Data on oxygen vacancies: defect formation energy and gap between filled and empty levels

This table collects calculated defect formation energy and gap between filled and empty levels for 13 oxygen vacancies, obtained with PBEsol as implemented in GPAW.

```
crystal        crystal structure                                               defect  defect formation energy (eV)  gap between filled and empty levels (eV)
LaYO3                       C2/m            O vacancy (site 1 of 3), cell of 29 atoms                         6.581                                      0.37
Hf4Ti2SiGeO16              P-4m2            O vacancy (site 2 of 4), cell of 23 atoms                         6.131                                      0.90
Y2TaNbO8                      C2            O vacancy (site 2 of 4), cell of 23 atoms                         5.979                                      0.96
Ba3HfTi2O9                    Cm            O vacancy (site 1 of 6), cell of 29 atoms                         5.558                                      0.00
SrWO4                     I4_1/a                          O vacancy, cell of 23 atoms                         5.525                                      1.71
SiGeO4                   P-42_1m  O vacancy (next to 2 Ge and 1 Si), cell of 23 atoms                         4.768                                      2.77
GeO2                    P4_2/mnm                          O vacancy, cell of 47 atoms                         4.631                                      1.66
Na14Mn2O9                    P-3            O vacancy (site 2 of 3), cell of 24 atoms                         4.587                                      0.00
In2SiGeO7                     Cm            O vacancy (site 5 of 5), cell of 32 atoms                         3.473                                      2.17
Cd2SnO4                     Pbam            O vacancy (1-fold site), cell of 27 atoms                         3.393                                      0.00
WMoO6                       P4mm           O vacancy (next to 1 Mo), cell of 31 atoms                         2.891                                      0.00
LaAs3O9                   C222_1            O vacancy (site 1 of 5), cell of 25 atoms                         2.276                                      2.17
Ag2O3                       Fdd2            O vacancy (2-fold site), cell of 29 atoms                         0.510                                      0.38
```

In this set of crystals, the gap between filled and empty levels does not follow the defect formation energy in any clear way. For the O vacancy in Ba3HfTi2O9 and the O vacancy in SrWO4, the defect formation energy is nearly identical (5.558 eV, 5.525 eV), while the gap between filled and empty levels is 0.00 eV and 1.71 eV respectively. Taking only the 4 crystals that contain germanium, the mean gap between filled and empty levels comes to 1.88 eV. The remaining crystals give 0.62 eV.

Defect energies refer to neutral defects, with atoms exchanged with the pure elements.